Log entry: distance to the site's neighbours and substitution energy of beryllium-doped crystals

The table holds 6 beryllium-doped crystals with their distance to the site's neighbours and substitution energy, all calculated with PBEsol using GPAW.

| crystal | crystal structure | defect | mean distance to neighbours (Å) | substitution energy (eV) |
|---|---|---|---|---|
| SnS2 | I4_1/amd | Be-doped, cell of 24 atoms | 2.416 | 1.49 |
| GaAl3As4 | P-43m | Be-doped, cell of 32 atoms | 2.279 | 0.85 |
| Li3BS3 | Pnma | Be-doped, cell of 28 atoms | 2.017 | 0.66 |
| Ga3As2P | P3m1 | Be-doped, cell of 24 atoms | 2.243 | 0.58 |
| AlGa3Sb2As2 | P-4m2 | Be-doped, cell of 32 atoms | 2.420 | 0.48 |
| CuBS2 | I-42d | Be-doped, cell of 32 atoms | 2.068 | -0.89 |

I checked whether the distance to the site's neighbours tracks the substitution energy, and in this set it does not in any clear way. Mean distance to the site's neighbours: 2.167 Å over the 3 crystals that contain sulfur, 2.314 Å over all others. I treat the defects as neutral and take the pure elements as the reservoir for added or removed atoms.